### Computed density and volume per atom for crystals of 5 elements

The density and volume per atom shown here for 14 crystals of 5 elements come from PBE+D3(BJ) calculations run in GPAW 26.7.0.

<table>
<tr><th>crystal</th><th>structure</th><th>density (g/cm³)</th><th>volume per atom (Å³)</th></tr>
<tr><td>WMoTe2SeS</td><td>P3m1</td><td>8.521</td><td>20.98</td></tr>
<tr><td>WMoTeSeS2</td><td>P3m1</td><td>7.881</td><td>19.33</td></tr>
<tr><td>HfW2MoSe4S4</td><td>Pm</td><td>7.812</td><td>19.24</td></tr>
<tr><td>Bi4AsTe2Se2Br</td><td>Cm</td><td>7.677</td><td>30.37</td></tr>
<tr><td>Bi4AsTeSe3Br</td><td>Cm</td><td>7.619</td><td>29.54</td></tr>
<tr><td>TaNbW2Se3S5</td><td>Pm</td><td>7.576</td><td>18.97</td></tr>
<tr><td>PtSn2Te3SeS2</td><td>P3m1</td><td>7.254</td><td>24.38</td></tr>
<tr><td>HfTiMo2Te4S4</td><td>P3m1</td><td>6.721</td><td>21.76</td></tr>
<tr><td>GeSn2Te3SeS2</td><td>P3m1</td><td>6.200</td><td>24.87</td></tr>
<tr><td>Hf2Ti2Br3N4Cl</td><td>Pm</td><td>5.648</td><td>19.20</td></tr>
<tr><td>HfTiSn3Se5S5</td><td>P3m1</td><td>5.490</td><td>22.94</td></tr>
<tr><td>AlGa2In9Te3Se9</td><td>P31m</td><td>5.446</td><td>29.13</td></tr>
<tr><td>Ge2Sn2TeSe3S4</td><td>P3m1</td><td>5.347</td><td>22.66</td></tr>
<tr><td>Al2B2AsPN2</td><td>P-6m2</td><td>2.997</td><td>14.51</td></tr>
</table>

There is no clear connection between the density and the volume per atom for these crystals. The density follows from two numbers: the mean atomic mass and the volume per atom. Divide the first (in u) by the second (in Å³) and multiply by 1.6605 to get g/cm³. Compare Bi4AsTe2Se2Br and TaNbW2Se3S5: almost the same density, at 7.677 g/cm³ and 7.576 g/cm³, but a volume per atom of 30.37 Å³ against 18.97 Å³.